Crystals of the Cu3Au type: calculated Young's modulus, Fermi velocity, elastic constant C12 and elastic constant C11

For each of the 9 crystals of the Cu3Au type below, the Young's modulus, Fermi velocity, elastic constant C12 and elastic constant C11 were calculated with r2SCAN, using GPAW.

```
crystal  Young's modulus (GPa)  mean Fermi velocity (×10⁵ m/s)  C12 (GPa)  C11 (GPa)
GaRu3                   138.39                             2.9     244.91        297
Cs3Sr                     3.13                             3.4       2.68          3
TiZn3                   125.39                             3.8      99.93        139
FeNi3                   277.02                             4.0     167.31        302
CoPt3                   250.42                             4.1     200.05        338
Ru3W                    446.29                             5.1     251.68        476
NbRu3                   348.21                             5.1     226.70        402
NbIr3                   535.91                             6.5     219.13        554
YAl3                    160.89                             8.7      36.83        171
```

The Young's modulus and the Fermi velocity tend to go up and down together across the table. YAl3 and Ru3W run against this trend. The Fermi velocity of YAl3 is higher (8.7 ×10⁵ m/s versus 5.1 ×10⁵ m/s), while its Young's modulus is lower (160.89 GPa versus 446.29 GPa). In terms of Fermi velocity, YAl3 comes top with 8.7 ×10⁵ m/s and GaRu3 bottom with 2.9 ×10⁵ m/s.